### On the density and mean nearest-neighbour distance of crystals of space group R-3m

Here we turn to 15 crystals of space group R-3m. Their density and mean nearest-neighbour distance, as listed in the table, come from calculations with SevenNet-l3i5 performed in SevenNet. Unlike the other columns, the mean atomic mass requires no calculation, since it is fixed by the formula.

```
crystal    density (g/cm³)  mean nearest-neighbour distance (Å)  mean atomic mass (u)
PdPt4                18.82                                2.802                 177.3
LiAu4                15.14                                2.828                 159.0
HgPbSe2               8.69                                2.971                 141.4
Pb4SeS3               7.48                                3.022                 125.5
SrAg4Sb2              7.50                                2.919                 108.9
NbIn                  8.40                                2.933                 103.9
SrAg4As2              7.36                                2.801                  95.6
BaHgO2                6.09                                2.187                  92.5
Y2Hf2InN5             8.37                                2.342                  72.0
Co2Cu3                8.90                                2.488                  61.7
Mg4Hg3O7              8.17                                2.243                  57.9
ZnCdO2                7.32                                2.242                  52.4
Nb2BC                 7.26                                2.265                  52.2
Al6Ni                 3.44                                2.668                  31.5
NaCoO2                4.80                                2.064                  28.5
```

The largest mean nearest-neighbour distance in the table, 3.022 Å, belongs to Pb4SeS3, whereas NaCoO2 has the smallest, 2.064 Å. A higher mean atomic mass generally goes along with a larger mean nearest-neighbour distance in this table. The tendency is not without exceptions. Thus BaHgO2 has a higher mean atomic mass than Al6Ni (92.5 u against 31.5 u), yet its mean nearest-neighbour distance is smaller: 2.187 Å compared with 2.668 Å. Another departure concerns PdPt4, whose mean atomic mass of 177.3 u is higher than the 125.5 u of Pb4SeS3. Even so, the mean nearest-neighbour distance of PdPt4 (2.802 Å) is smaller than that of Pb4SeS3 (3.022 Å).